For 8 crystals that contain zirconium the table gives densities of states near the Fermi level. The numbers were calculated with PBE, run in CP2K. The crystal structures were relaxed beforehand with r2SCAN, a different method from the one used here. The formula alone gives the mean atomic mass. It does not depend on the calculations.

| crystal | DOS within 0.2 eV of the Fermi level (states/eV per atom) | mean atomic mass (u) |
|---|---|---|
| ZrTi3Si3Ge (Pm) | 0.38 | 49 |
| Zr2HfWSi4 (Pm) | 0.49 | 82 |
| ZrWN (P4/nmm) | 0.91 | 96 |
| Zr2HfTiN4 (Pmm2) | 0.28 | 58 |
| ZrHfN2 (Pmma) | 0.27 | 74 |
| ZrHfTi2Si4 (Pmm2) | 0.44 | 60 |
| Zr3HfGe2C2 (Cmm2) | 0.77 | 78 |
| ZrHf2RuN4 (Pmmm) | 0.34 | 76 |

ZrWN has the highest density of states near the Fermi level in the table, 0.91 states/eV per atom, while ZrHfN2 has the lowest, 0.27 states/eV per atom. As the mean atomic mass goes up, the density of states near the Fermi level mostly goes up with it. ZrHfN2 breaks this: its mean atomic mass is higher than that of ZrTi3Si3Ge, 74 u against 49 u, yet its density of states near the Fermi level is lower, 0.27 states/eV per atom against 0.38 states/eV per atom.